Each row is one of 8 crystals that contain indium. The columns give the Fermi velocity and density of states near the Fermi level. These are calculated values (PBE, CP2K). We did not relax the structures with the same method. The relaxation was done before, with r2SCAN.

<table>
<tr><th>crystal</th><th>structure</th><th>mean Fermi velocity (×10⁵ m/s)</th><th>DOS within 0.2 eV of the Fermi level (states/eV per atom)</th></tr>
<tr><td>InPt3</td><td>Cu3Au type</td><td>3.807</td><td>0.76</td></tr>
<tr><td>In2CuIr</td><td>P4/mmm</td><td>4.341</td><td>0.54</td></tr>
<tr><td>InCuPd2</td><td>P-6m2</td><td>6.158</td><td>0.42</td></tr>
<tr><td>InP</td><td>NiAs type</td><td>6.695</td><td>0.35</td></tr>
<tr><td>InP</td><td>rock salt</td><td>7.284</td><td>0.53</td></tr>
<tr><td>InP</td><td>WC type</td><td>8.461</td><td>0.48</td></tr>
<tr><td>InCuAg2</td><td>P-6m2</td><td>10.554</td><td>0.27</td></tr>
<tr><td>In3Ag</td><td>Cmmm</td><td>11.366</td><td>0.40</td></tr>
</table>

InPt3 has the highest density of states near the Fermi level in the table, with 0.76 states/eV per atom. InCuAg2 has the lowest density of states near the Fermi level, with 0.27 states/eV per atom. Crystals with a higher density of states near the Fermi level tend to have a lower Fermi velocity. Not all crystals follow it. InP (rock salt) has a higher density of states near the Fermi level than InCuPd2, 0.53 states/eV per atom versus 0.42 states/eV per atom. Its Fermi velocity, however, is higher: 7.284 ×10⁵ m/s versus 6.158 ×10⁵ m/s.